The band gaps listed here for 10 crystals of four elements are calculated values (PBE, SIESTA 5.4.2). Structures were relaxed beforehand with PBEsol. Mean atomic masses come from the chemical formulas, not from the calculations.

```json
[
  {"crystal": "TiTaNb2O8", "structure": "Pmmm", "band gap (eV)": 0.00, "mean atomic mass (u)": 45.2},
  {"crystal": "ZrNb2Pb3O9", "structure": "Cm", "band gap (eV)": 0.00, "mean atomic mass (u)": 69.5},
  {"crystal": "MgZnAg2H6", "structure": "Fm-3m", "band gap (eV)": 0.00, "mean atomic mass (u)": 31.1},
  {"crystal": "CoNiRu2Ge4", "structure": "R-3m", "band gap (eV)": 0.00, "mean atomic mass (u)": 76.3},
  {"crystal": "LaMgBN", "structure": "P4/nmm", "band gap (eV)": 0.00, "mean atomic mass (u)": 47.0},
  {"crystal": "Cd3HgTe3Se", "structure": "R3m", "band gap (eV)": 0.19, "mean atomic mass (u)": 124.9},
  {"crystal": "MgZnTl2H6", "structure": "Fm-3m", "band gap (eV)": 0.87, "mean atomic mass (u)": 50.4},
  {"crystal": "Al2Ga5InN8", "structure": "P-42m", "band gap (eV)": 1.99, "mean atomic mass (u)": 39.3},
  {"crystal": "Zr2SiPbO8", "structure": "I-4m2", "band gap (eV)": 2.23, "mean atomic mass (u)": 45.5},
  {"crystal": "ZrHf2Ge3N8", "structure": "P1", "band gap (eV)": 2.28, "mean atomic mass (u)": 55.6}
]
```

No pattern connecting band gap and mean atomic mass emerges from this table. Averaged over the 3 crystals that contain zirconium, the band gap is 1.50 eV, against 0.44 eV for the rest.